The table lists the formation energy and lattice parameter a of 9 crystals of space group P2_13, as calculated with LDA in GPAW 26.7.0.

\begin{tabular}{lrr}
\hline
crystal & formation energy (eV/atom) & a (Å) \\
\hline
PdSi & -0.436 & 4.795 \\
AlPd & -0.956 & 4.814 \\
AlRu & -0.446 & 4.754 \\
CoAsS & -0.674 & 5.461 \\
AlPt & -1.055 & 4.837 \\
MnSi & -0.529 & 4.437 \\
NiAsS & -0.500 & 5.564 \\
PdAsS & -0.488 & 5.882 \\
GaPd & -0.729 & 4.835 \\
\hline
\end{tabular}

Among the crystals listed, PdSi has the highest formation energy, at −0.436 eV/atom, and AlPt the lowest, at −1.055 eV/atom. No clear relation between the formation energy and the lattice parameter a is apparent in this table. A mean formation energy of −0.819 eV/atom is found for the 3 crystals that contain aluminium, compared with −0.559 eV/atom for the remainder.